The table below lists the density of states near the Fermi level and work function of 7 films that contain palladium, all calculated with PBE in VASP 6.6.1. Before these calculations, all structures were relaxed with LDA.

| crystal | crystal structure | film | DOS within 0.2 eV of the Fermi level (states/eV per atom) | work function (eV) |
|---|---|---|---|---|
| NiPd(11-20) | R-3m | 7.9 Å | 1.55 | 4.7 |
| Pd2Pt4Ge3(010) | Amm2 | 11.6 Å | 0.31 | 5.0 |
| NiPdGe2(010) | Pmc2_1 | 11.9 Å | 0.44 | 4.3 |
| Ag2PdSn(100) | Pmmn | 9.3 Å | 0.36 | 4.6 |
| Ni4PdSi2Ge(100) | – | 9 Å, Pd at the surface | 0.49 | 4.8 |
| MnPdGe(10-10) | P-62m | 16.0 Å | 0.41 | 4.4 |
| ZnPd(11-20) | R-3m | 4.2 Å | 0.40 | 4.4 |

Knowing the work function of a crystal here tells us little about its density of states near the Fermi level, since the two do not appear to be related in any clear way. The density of states near the Fermi level spans a range from 0.31 states/eV per atom for Pd2Pt4Ge3(010) to 1.55 states/eV per atom for NiPd(11-20). Averaged over the 3 crystals that contain nickel, the density of states near the Fermi level is 0.83 states/eV per atom, compared with 0.37 states/eV per atom for the remaining ones.